The numbers below are calculated, not measured: band gap, electron affinity and ionisation energy for 6 films with (110) faces, obtained with MS2 in GPAW. Before these calculations, the structures had been relaxed with a different method, r2SCAN.

| crystal | crystal structure | film | band gap (eV) | electron affinity (eV) | ionisation energy (eV) |
|---|---|---|---|---|---|
| LiCl(110) | rock salt | 9.0 Å | 5.543 | 1.31 | 6.85 |
| LiGaSe2(110) | I-42d | 10.4 Å | 2.829 | 3.42 | 6.24 |
| AlN(110) | zinc blende | 7.7 Å | 2.597 | 2.90 | 5.50 |
| TiRhAs(110) | half-Heusler | 4.1 Å | 0.390 | 3.83 | 4.22 |
| SnC(110) | zinc blende | 9.0 Å, H-capped | 1.842 | 2.81 | 4.66 |
| Li2Se(110) | antifluorite | 12.8 Å | 3.663 | 1.76 | 5.42 |

In this set, TiRhAs(110) has the largest electron affinity, 3.83 eV, and LiCl(110) the smallest, 1.31 eV. There is a general tendency for the band gap to be smaller when the electron affinity is larger, but it is a tendency, not a strict rule. Compare LiGaSe2(110) with SnC(110). Although LiGaSe2(110) has the larger electron affinity, 3.42 eV against 2.81 eV, its band gap of 2.829 eV is larger than that of SnC(110), 1.842 eV. The mean electron affinity is 2.16 eV for the 3 crystals that contain lithium and 3.18 eV for all the others.